This entry covers 13 crystals that contain titanium. Their density and elastic constant C12 were calculated with MACE-MPA-0+D3(BJ), using MACE 0.3.16. Mean atomic masses are taken from the formulas.

| crystal | structure | density (g/cm³) | mean atomic mass (u) | C12 (GPa) |
|---|---|---|---|---|
| TiNiCl6 | R3 | 2.90 | 40 | 16.22 |
| ZrTiSe2S2 | P3m1 | 4.63 | 60 | 31.10 |
| ZrTi2S6 | P-3m1 | 3.49 | 42 | 33.38 |
| MgTiO3 | cubic perovskite | 3.57 | 24 | 94.82 |
| TiNiSn | half-Heusler | 7.36 | 75 | 104.04 |
| BaSr2ZrTi2O9 | P-3m1 | 5.45 | 43 | 106.37 |
| TiNiGe | half-Heusler | 6.79 | 60 | 109.91 |
| BaTiO3 | cubic perovskite | 6.02 | 47 | 118.16 |
| TiSnPb2O6 | P4/mmm | 8.65 | 68 | 118.30 |
| TiPbTeO2 | P4/mmm | 7.63 | 83 | 122.99 |
| HfTiPb2O6 | P4/mmm | 9.21 | 74 | 129.41 |
| Hf2TiNbO8 | I-42m | 8.11 | 52 | 150.49 |
| Zr2TiSiO8 | I-4 | 5.06 | 32 | 203.52 |

A higher density usually goes with a higher elastic constant C12 here. This is a tendency, not a strict rule. Compare TiNiSn with Zr2TiSiO8. The density of TiNiSn is higher, at 7.36 g/cm³ versus 5.06 g/cm³. Its elastic constant C12, at 104.04 GPa versus 203.52 GPa, is lower all the same. Of all entries, Zr2TiSiO8 shows the highest elastic constant C12 (203.52 GPa). The lowest elastic constant C12 belongs to TiNiCl6 (16.22 GPa). Split the table into the 8 crystals that contain oxygen and the rest. The mean elastic constant C12 is 130.51 GPa for the first group and 58.93 GPa for the second.